Calculated density of states near the Fermi level and outward shift of the neighbours for thorium vacancies

Each row is one of 11 thorium vacancies. The columns give density of states near the Fermi level and outward shift of the neighbours. Every value was calculated with PBEsol, using the unnamed code.

| crystal | crystal structure | defect | DOS within 0.4 eV of the Fermi level (states/eV per atom) | mean outward shift of neighbours (Å) |
|---|---|---|---|---|
| Th3Al2 | P4/mbm | Th vacancy (6-fold site), cell of 29 atoms | 1.137 | -0.36 |
| Th2Ga | I4/mcm | Th vacancy, cell of 23 atoms | 1.135 | -0.03 |
| ThSi | P6_3/mmc | Th vacancy, cell of 31 atoms | 0.914 | 0.01 |
| ThCu2 | P6/mmm | Th vacancy, cell of 35 atoms | 0.716 | -0.06 |
| ThSb2 | Cmme | Th vacancy, +1.5% biaxial strain in the (110) plane, cell of 23 atoms | 0.659 | -0.02 |
| ThPt2 | cubic Laves | Th vacancy, cell of 23 atoms | 0.583 | -0.09 |
| ThRu2Ge2 | I4/mmm | Th vacancy, cell of 24 atoms | 0.559 | 0.01 |
| ThCu2H2 | P6/mmm | Th vacancy, cell of 29 atoms | 0.427 | 0.04 |
| ThRu2B2 | Fddd | Th vacancy, cell of 29 atoms | 0.383 | 0.03 |
| ThTiB4 | Cmmm | Th vacancy, cell of 23 atoms | 0.359 | 0.01 |
| ThSiS | I4/mmm | Th vacancy, cell of 29 atoms | 0.334 | 0.04 |

The trend is negative. A larger outward shift of the neighbours usually comes with a lower density of states near the Fermi level. The trend fails for the Th vacancy in ThSi and the Th vacancy in ThPt2. By outward shift of the neighbours, the Th vacancy in ThSi is ahead: 0.01 Å against -0.09 Å. By density of states near the Fermi level, the result is higher for the Th vacancy in ThSi: 0.914 states/eV per atom against 0.583 states/eV per atom.